### Formation energies, crystals of three elements

Formation energies of 10 crystals of three elements, from PBE calculations in VASP. Unlike the other columns, mean atomic mass follows directly from the formula.

| crystal | mean atomic mass (u) | formation energy (eV/atom) |
|---|---|---|
| Si5Ge8Pb3 (Pmm2) | 84 | 0.19 |
| DyIn6Co6 (P6/mmm) | 93 | 0.01 |
| Tb2Mn3Zn9 (Cmcm) | 77 | -0.12 |
| HoMn4As12 (Im-3) | 76 | -0.27 |
| Cd3SnTe4 (Imma) | 121 | -0.29 |
| La2CrGa10 (I4/mmm) | 79 | -0.36 |
| NdVGa3 (P6_3/mmc) | 81 | -0.41 |
| PdRuSi2 (P2_1/m) | 66 | -0.60 |
| Al8P3N5 (P3m1) | 24 | -0.82 |
| TiNbO4 (P-42_1m) | 34 | -2.81 |

Formation energy and mean atomic mass tend to rise together in this table. For HoMn4As12 the formation energy is higher than for NdVGa3 (-0.27 eV/atom, -0.41 eV/atom), but the mean atomic mass is lower (76 u, 81 u). Likewise, Si5Ge8Pb3 has a higher formation energy than Cd3SnTe4 (0.19 eV/atom against -0.29 eV/atom) but a lower mean atomic mass (84 u against 121 u).